## Density, Fermi velocity, degree of spin polarisation near the Fermi level and volume per atom of crystals that contain manganese

We worked through 9 crystals that contain manganese in GPAW 26.7.0, computing the density, Fermi velocity, degree of spin polarisation near the Fermi level and volume per atom of each with PBEsol, and the results went into the table below.

| crystal | density (g/cm³) | mean Fermi velocity (×10⁵ m/s) | degree of spin polarisation (%) | volume per atom (Å³) |
|---|---|---|---|---|
| MnAl (CsCl type) | 5.468 | 2.67 | 83.1 | 12.44 |
| MnCu3 (Pmmm) | 8.543 | 4.62 | 47.8 | 11.93 |
| MnCoNi2 (Pmmm) | 8.893 | 2.08 | 7.6 | 10.79 |
| MnFeCoGe (F-43m) | 8.946 | 1.61 | 91.0 | 11.25 |
| MnCoPd2 (C2/m) | 10.062 | 2.90 | 48.7 | 13.48 |
| Mn2FePt (F-43m) | 11.868 | 1.89 | 30.8 | 12.62 |
| MnFePdPt (P4mm) | 12.345 | 4.22 | 40.5 | 13.86 |
| MnNiPdPt (Pmmm) | 12.969 | 3.08 | 7.1 | 13.29 |
| MnIr (CsCl type) | 15.166 | 3.42 | 78.2 | 13.53 |

- For volume per atom, the range ran from 10.79 Å³ for MnCoNi2 up to 13.86 Å³ for MnFePdPt.
- As a tendency rather than a strict rule, the crystals with the higher densities also had the larger volumes per atom.
- Take MnCoNi2 and MnAl. MnCoNi2 had a higher density (8.893 g/cm³ vs. 5.468 g/cm³) but a smaller volume per atom (10.79 Å³ vs. 12.44 Å³), which went against the trend.
- We used the relation that density equals the mean atomic mass over the volume per atom. Taking mass in u and volume in Å³, a factor of 1.6605 converts the result to g/cm³.